Here we compare 6 crystals of space group I4/mmm that contain oxygen. For each, the table gives the minimum direct gap, minimum optical phonon frequency, maximum zone-centre phonon frequency without LO shift and mean nearest-neighbour distance. These were calculated with PBEsol, using the unnamed plane-wave code.

\begin{tabular}{lrrrr}
\hline
crystal & minimum direct gap (eV) & min. optical phonon at Γ (cm⁻¹) & max. phonon at Γ, no LO shift (cm⁻¹) & mean nearest-neighbour distance (Å) \\
\hline
Ba2PbO4 & 1.9 & 65 & 557 & 2.26 \\
Ba2ZrO4 & 3.1 & 78 & 531 & 2.24 \\
Na2La2Zr3O10 & 3.3 & -149 & 772 & 2.10 \\
K2La2Si3O10 & 3.4 & 77 & 1023 & 1.94 \\
Na2La2Si3O10 & 3.6 & 85 & 1046 & 1.90 \\
Li2La2Si3O10 & 3.8 & -205 & 1070 & 1.84 \\
\hline
\end{tabular}

Li2La2Si3O10 has the highest maximum zone-centre phonon frequency without LO shift here, 1070 cm⁻¹. Ba2ZrO4 has the lowest, 531 cm⁻¹. Crystals with a higher maximum zone-centre phonon frequency without LO shift mostly have a smaller mean nearest-neighbour distance. This is a tendency, not a strict rule. Ba2PbO4 and Ba2ZrO4 do not fit the tendency. Ba2PbO4 has a higher maximum zone-centre phonon frequency without LO shift (557 cm⁻¹, against 531 cm⁻¹ for Ba2ZrO4). Its mean nearest-neighbour distance is larger all the same (2.26 Å, against 2.24 Å). Down one group, in the series Li2La2Si3O10 1070 cm⁻¹, Na2La2Si3O10 1046 cm⁻¹, K2La2Si3O10 1023 cm⁻¹, the maximum zone-centre phonon frequency without LO shift decreases steadily. Among the crystals that contain silicon, 3 in all, the mean maximum zone-centre phonon frequency without LO shift is 1046 cm⁻¹. Among the remaining ones it is 620 cm⁻¹.

The table lists negative phonon frequencies. By convention, a negative value here marks an imaginary frequency. The structure in this form is therefore not stable.